# Table of crystals of space group R-3m with their computed volume per atom and density

The table below lists 11 crystals of space group R-3m with their volume per atom and density. All of these values come from PBE calculations run in VASP.

```
crystal     volume per atom (Å³)  density (g/cm³)
InH2F3                      12.4              3.9
Hf3TiO3                     12.7             11.8
Ga2SnO3                     14.4              5.9
Nb2B                        15.1              7.2
W                           16.6             18.4
Tl2Cu2GeTe                  24.0              8.5
Tl2Os                       24.0             13.8
PrScO                       24.4              4.6
Cd5Se                       25.7              6.9
Na2Hg2Se3                   28.5              5.7
SrTiTe2                     28.8              5.6
```

If you scan the volume per atom column, the top value belongs to SrTiTe2 with 28.8 Å³ and the bottom value to InH2F3 with 12.4 Å³. If you look for a relation between the density and the volume per atom here, you won't find a clear one. To get the density, take the mean atomic mass in u, divide by the volume per atom in Å³, and multiply by 1.6605. The answer is in g/cm³.